## Lattice parameter a and band gap in crystals of space group I4_1/a, calculated values

r2SCAN+rVV10 calculations in the unnamed plane-wave code supply the lattice parameter a and band gap for the 11 crystals of space group I4_1/a of this table.

```json
[
  {"crystal": "WPbSe4", "a (Å)": 6.43, "band gap (eV)": 0.6},
  {"crystal": "ZnMoO4", "a (Å)": 4.79, "band gap (eV)": 2.0},
  {"crystal": "ZnWO4", "a (Å)": 4.81, "band gap (eV)": 2.4},
  {"crystal": "MoPbO4", "a (Å)": 5.43, "band gap (eV)": 2.9},
  {"crystal": "ZnSeO4", "a (Å)": 4.47, "band gap (eV)": 2.9},
  {"crystal": "YVO4", "a (Å)": 5.01, "band gap (eV)": 3.2},
  {"crystal": "WPbO4", "a (Å)": 5.45, "band gap (eV)": 3.5},
  {"crystal": "SrMoO4", "a (Å)": 5.38, "band gap (eV)": 4.1},
  {"crystal": "BaMoO4", "a (Å)": 5.59, "band gap (eV)": 4.5},
  {"crystal": "ZrSiO4", "a (Å)": 4.73, "band gap (eV)": 4.8},
  {"crystal": "HfGeO4", "a (Å)": 4.85, "band gap (eV)": 5.0}
]
```

- The largest lattice parameter a is found for WPbSe4 and the smallest for ZnSeO4, with 6.43 Å and 4.47 Å.
- Across these crystals, the band gap gives no clear guide to the lattice parameter a.
- The 3 crystals that contain lead have a mean lattice parameter a of 5.77 Å. The others average 4.95 Å.